This table gives Poisson's ratio, Young's modulus and transverse speed of sound for 17 crystals of four elements. Calculations done in UPET at the PET-OMat-S level.

| crystal | structure | Poisson's ratio | Young's modulus (GPa) | transverse speed of sound (km/s) |
|---|---|---|---|---|
| TaWMo2N4 | P3m1 | 0.24 | 520 | 4.1 |
| HfTa2NbN4 | Pmm2 | 0.22 | 508 | 4.0 |
| TaCr3CN3 | P3m1 | 0.23 | 450 | 4.5 |
| Zr2Ta2VN5 | P-6m2 | 0.24 | 434 | 4.2 |
| Mn3FeCo4B4 | Amm2 | 0.25 | 315 | 4.0 |
| FeCo2NiB2 | Fmm2 | 0.32 | 272 | 3.6 |
| CoNiPtRu | Pmmm | 0.29 | 265 | 2.8 |
| Fe2NiPtB4 | Pm | 0.32 | 265 | 3.2 |
| Li2TaNbO6 | R3 | 0.25 | 170 | 3.4 |
| Co3Ni5Si2Ge2 | P3m1 | 0.38 | 141 | 2.5 |
| Cd2Pt10AsP | I4/mmm | 0.37 | 140 | 1.8 |
| LuV2BiO8 | I-4 | 0.33 | 139 | 2.8 |
| CoNi3RuSi10 | Imm2 | 0.37 | 124 | 3.0 |
| Al6Sb3AsP2 | Cm | 0.27 | 82 | 3.0 |
| MgCdCu2O4 | R3m | 0.40 | 69 | 2.2 |
| ScAlAsP | Pmn2_1 | 0.33 | 64 | 2.7 |
| ZnHg4Te3S2 | R3m | 0.33 | 40 | 1.5 |

Most crystals here follow one pattern. The higher the transverse speed of sound, the higher the Young's modulus. A few break it. One case that does not fit: Al6Sb3AsP2 against Co3Ni5Si2Ge2. The transverse speed of sound of Al6Sb3AsP2 is higher (3.0 km/s against 2.5 km/s). Its Young's modulus is lower (82 GPa against 141 GPa). Young's modulus runs from 40 GPa for ZnHg4Te3S2 up to 520 GPa for TaWMo2N4. Average Young's modulus: 478 GPa over the 4 crystals that contain nitrogen, 160 GPa over all others.